## Table of bulk modulus, volume per atom and formation energy for crystals that contain arsenic

We calculated the bulk modulus, volume per atom and formation energy of 12 crystals that contain arsenic. The method was PBE+D4. The program was CP2K 2026.2. The results are collected in the table below.

\begin{tabular}{lrrr}
\hline
crystal & bulk modulus (GPa) & volume per atom (Å³) & formation energy (eV/atom) \\
\hline
In3SbAs2 (I-4m2) & 49 & 30.8 & -0.11 \\
As2Te2Se (R3m) & 51 & 25.3 & -0.04 \\
In5As4P (R3m) & 56 & 28.2 & -0.18 \\
AlGaSbAs (R3m) & 59 & 26.1 & -0.18 \\
In3AsP2 (Imm2) & 61 & 26.7 & -0.19 \\
Al3SbAs2 (I-4m2) & 65 & 24.8 & -0.28 \\
Al6Sb2As3P (Cm) & 68 & 24.4 & -0.33 \\
Al3BSb2As2 (Amm2) & 70 & 23.2 & 0.02 \\
Al2AsP (R3m) & 80 & 21.5 & -0.51 \\
Al3AsP2 (I-4m2) & 83 & 21.1 & -0.55 \\
Al3AsP2 (Imm2) & 83 & 21.1 & -0.55 \\
AlGa2As2N (I-4m2) & 90 & 18.6 & -0.21 \\
\hline
\end{tabular}

A pattern appears when we sort by bulk modulus. As the bulk modulus becomes higher, the formation energy mostly becomes lower. Some crystals may break the pattern. Take Al3BSb2As2 and In5As4P as a counterexample. Their bulk modulus values are 70 GPa and 56 GPa. Their formation energy values are 0.02 eV/atom and −0.18 eV/atom. So Al3BSb2As2 has the higher bulk modulus, but its formation energy is higher. Take the 6 crystals that contain phosphorus. Their formation energy averages −0.39 eV/atom. The other crystals average −0.13 eV/atom.